### Maximum zone-centre phonon frequency without LO shift, elastic constant C11 and Debye temperature across crystals of space group R3

For 6 crystals of space group R3 the maximum zone-centre phonon frequency without LO shift, elastic constant C11 and Debye temperature were computed with PBE, using VASP, and the results are listed below.

| crystal | max. phonon at Γ, no LO shift (cm⁻¹) | C11 (GPa) | elastic Debye temperature (K) |
|---|---|---|---|
| Mg2TiGeO6 | 678.6 | 315 | 680 |
| Mg2ZrGeO6 | 656.9 | 278 | 597 |
| Mg2HfGeO6 | 671.6 | 284 | 543 |
| Sc2GaInO6 | 615.6 | 288 | 538 |
| MgCdSn2O6 | 589.0 | 256 | 432 |
| NaLiBi2O6 | 581.6 | 154 | 399 |

- On the whole, the elastic constant C11 rises along with the maximum zone-centre phonon frequency without LO shift: where the maximum zone-centre phonon frequency without LO shift is higher, the elastic constant C11 is usually higher too.
- Mg2ZrGeO6 and Sc2GaInO6 are a case where the trend breaks. Although Mg2ZrGeO6 has the higher maximum zone-centre phonon frequency without LO shift, at 656.9 cm⁻¹ versus 615.6 cm⁻¹, its elastic constant C11 is lower, at 278 GPa versus 288 GPa.
- Looking at the elastic constant C11, the range runs from 154 GPa for NaLiBi2O6 up to 315 GPa for Mg2TiGeO6.
- Replacing one element by the next one down its group gives Mg2TiGeO6 315 GPa, Mg2ZrGeO6 278 GPa, Mg2HfGeO6 284 GPa, and the elastic constant C11 shows no steady trend.